Below you find the minimum direct gap and mean nearest-neighbour distance of 12 films with (010) faces. None of these values were measured. They were calculated with PBEsol in VASP.

| crystal | crystal structure | film | minimum direct gap (eV) | mean nearest-neighbour distance (Å) |
|---|---|---|---|---|
| Cd5Se2S3(010) | Cm | 6.3 Å | 1.6 | 2.503 |
| CaCd2C3N6(010) | C2/m | 16.0 Å | 2.6 | 1.507 |
| MgCd2HgSe4(010) | Cm | 4.3 Å | 1.9 | 2.545 |
| In4SbAsP2(010) | Cm | 10.7 Å | 0.8 | 2.580 |
| CaCdS2O8(010) | Amm2 | 10.4 Å | 3.7 | 1.621 |
| Sc2S3(010) | C2/m | 5.5 Å | 1.4 | 2.462 |
| Sc2Sb2Te5Se(010) | Cm | 6.0 Å | 0.4 | 2.777 |
| HgPb3Te3Se(010) | Amm2 | 18.2 Å | 0.6 | 2.867 |
| Mg2SnO4(010) | Pbam | 9.8 Å | 3.1 | 1.974 |
| Ga2SiGeO7(010) | Cm | 12.4 Å | 2.9 | 1.730 |
| Sb2Te2Se(010) | C2/m | 6.3 Å | 0.3 | 2.725 |
| HfGeO4(010) | P2_1/m | 7.8 Å | 4.0 | 1.811 |

The mean nearest-neighbour distance is largest for HgPb3Te3Se(010). Its value is 2.867 Å. The mean nearest-neighbour distance is smallest for CaCd2C3N6(010). Its value is 1.507 Å. There is a tendency in the table. Crystals with a larger mean nearest-neighbour distance generally show a smaller minimum direct gap. It holds for most crystals, but not necessarily for all. Be careful with this trend. For HfGeO4(010), the mean nearest-neighbour distance is 1.811 Å and the minimum direct gap is 4.0 eV. For CaCd2C3N6(010), the mean nearest-neighbour distance is 1.507 Å and the minimum direct gap is 2.6 eV. Here the larger mean nearest-neighbour distance comes with a minimum direct gap that is larger.